Films that contain niobium: computed mean nearest-neighbour distance and density of states near the Fermi level

The table below gives the mean nearest-neighbour distance and density of states near the Fermi level of 14 films that contain niobium, all calculated with PBEsol in Quantum ESPRESSO 7.5.

| crystal | crystal structure | film | mean nearest-neighbour distance (Å) | DOS within 0.2 eV of the Fermi level (states/eV per atom) |
|---|---|---|---|---|
| HfNbCN(11-20) | P-6m2 | 7.4 Å | 2.09 | 0.303 |
| TaNbC2(110) | P4/mmm | 11.1 Å | 2.17 | 0.352 |
| Ti2NbN3(001) | Immm | 18.2 Å | 2.09 | 0.429 |
| TaNb3N4(100) | Imm2 | 7.4 Å | 2.09 | 0.486 |
| NbVO4(110) | I4_1md | 7.0 Å | 1.88 | 0.504 |
| TiNbN2(11-20) | P-6m2 | 4.4 Å | 2.03 | 0.578 |
| Zr2HfNbN4(11-20) | P-6m2 | 7.7 Å | 2.14 | 0.595 |
| Zr2NbN3(10-10) | P-3m1 | 5.5 Å | 2.08 | 0.659 |
| NbGeSb(100) | P4/nmm | 9.2 Å | 2.71 | 0.667 |
| NbSb2(010) | C2/m | 3.6 Å | 2.65 | 0.702 |
| NbMo2(10-10) | – | 12 Å, Mo at the surface | 2.61 | 0.727 |
| ZrNbP(001) | Pnma | 4.1 Å | 2.54 | 0.807 |
| NbMo5(010) | Cmmm | 8.9 Å | 2.66 | 0.864 |
| NbWMo2(010) | Cmmm | 6.7 Å | 2.69 | 0.990 |

The density of states near the Fermi level is highest for NbWMo2(010) (0.990 states/eV per atom) and lowest for HfNbCN(11-20) (0.303 states/eV per atom). There is a tendency for the density of states near the Fermi level to be higher in crystals whose mean nearest-neighbour distance is larger. An exception is TaNbC2(110): its mean nearest-neighbour distance is larger than that of Zr2NbN3(10-10) (2.17 Å against 2.08 Å), yet its density of states near the Fermi level is lower (0.352 states/eV per atom against 0.659 states/eV per atom).